The table holds 10 crystals of space group Fm-3m that contain oxygen with their density and lattice parameter a, all calculated with r2SCAN using VASP.

| crystal | density (g/cm³) | a (Å) |
|---|---|---|
| Ba2TaInO6 | 7.70 | 8.3139 |
| Ba2NbInO6 | 6.69 | 8.3109 |
| Sr2TaInO6 | 6.86 | 8.1880 |
| Ba2VInO6 | 6.65 | 8.1233 |
| KBaTa2O6 | 7.95 | 8.0938 |
| Sr2YFeO6 | 5.31 | 8.0432 |
| MgSn2TeO6 | 6.47 | 7.9289 |
| Ca2TiSnO6 | 4.64 | 7.8845 |
| SrTi2SnO6 | 5.50 | 7.8335 |
| Sr2VAlO6 | 5.29 | 7.5978 |

I get the lowest density for Ca2TiSnO6 (4.64 g/cm³) and the highest density for KBaTa2O6 (7.95 g/cm³). The lattice parameter a and the density tend to rise together in this table, although a few rows break the pattern.

Compare Ba2NbInO6 and KBaTa2O6. The lattice parameter a of Ba2NbInO6 is larger (8.3109 Å against 8.0938 Å), and still its density is lower (6.69 g/cm³ against 7.95 g/cm³). Taking only the 3 crystals that contain tantalum, I get a mean density of 7.50 g/cm³. The others give 5.79 g/cm³. Replacing one element by the next in its group, Ba2VInO6 6.65 g/cm³, Ba2NbInO6 6.69 g/cm³, Ba2TaInO6 7.70 g/cm³, raises the density each time.